# Calculated Debye temperature, shear modulus and Drude plasma energy of crystals that contain tantalum

Calculations with PBEsol in the unnamed code supplied the Debye temperature, shear modulus and Drude plasma energy shown below for 12 crystals that contain tantalum.

| crystal | structure | elastic Debye temperature (K) | shear modulus (GPa) | Drude plasma energy (eV) |
|---|---|---|---|---|
| TaAl2Rh | P4/mmm | 386.1 | 76.36 | 5.26 |
| TiTaN | P3m1 | 499.1 | 130.97 | 3.16 |
| TiTaMoP3 | P3m1 | 513.6 | 113.59 | 1.97 |
| TaMoN2 | Imm2 | 648.0 | 223.98 | 4.91 |
| TiTaAl4 | Amm2 | 501.5 | 86.17 | 4.44 |
| TaCuRu2 | Heusler | 342.2 | 80.27 | 5.44 |
| TiTaB2 | P4/mmm | 569.8 | 136.59 | 6.33 |
| Ta3Cu2 | I4/mmm | 300.1 | 72.26 | 4.79 |
| Ta3MoSi2 | Fmm2 | 402.2 | 113.28 | 3.88 |
| HfTaCu2 | P-6m2 | 231.5 | 38.29 | 4.54 |
| TaAlIr2 | P4/mmm | 395.6 | 143.57 | 6.76 |
| TiTaN2 | P-3m1 | 689.2 | 215.72 | 4.98 |

There is a general tendency for the Debye temperature to be higher in crystals with a higher shear modulus. The tendency does not hold for TaAlIr2 and TiTaMoP3. With a shear modulus of 143.57 GPa, TaAlIr2 exceeds TiTaMoP3 (113.59 GPa), while its Debye temperature of 395.6 K is lower than the 513.6 K of TiTaMoP3.